The table lists shear modulus and density for 10 crystals of space group R3m, calculated with SevenNet-0 in SevenNet.

```
crystal,shear modulus (GPa),density (g/cm³)
Hf4TiCN4,107.9,12.1
Hf3TiC3N,131.6,11.2
Ta2VCo6Ni3,57.6,11.1
MgZrNi2Sb2,31.8,6.9
Al2CuAg,30.5,6.1
NiSnSb2,6.2,6.1
ZnGeAs2,10.2,5.0
Mg2Cd3SeS4,13.6,3.8
Al7As6P,35.6,3.4
Na2Li2TeSe,8.7,2.9
```

Density is highest for Hf4TiCN4 (12.1 g/cm³) and lowest for Na2Li2TeSe (2.9 g/cm³). Crystals with a higher density mostly have a higher shear modulus, with some exceptions.

One exception: the density of NiSnSb2 is higher than that of Al7As6P, 6.1 g/cm³ against 3.4 g/cm³, yet its shear modulus, 6.2 GPa, is lower than 35.6 GPa. Similar density, different shear modulus: Hf3TiC3N at 11.2 g/cm³ and 131.6 GPa, Ta2VCo6Ni3 at 11.1 g/cm³ and 57.6 GPa. Some of these crystals exist only on paper, and calculations of this kind do not show which ones can be made.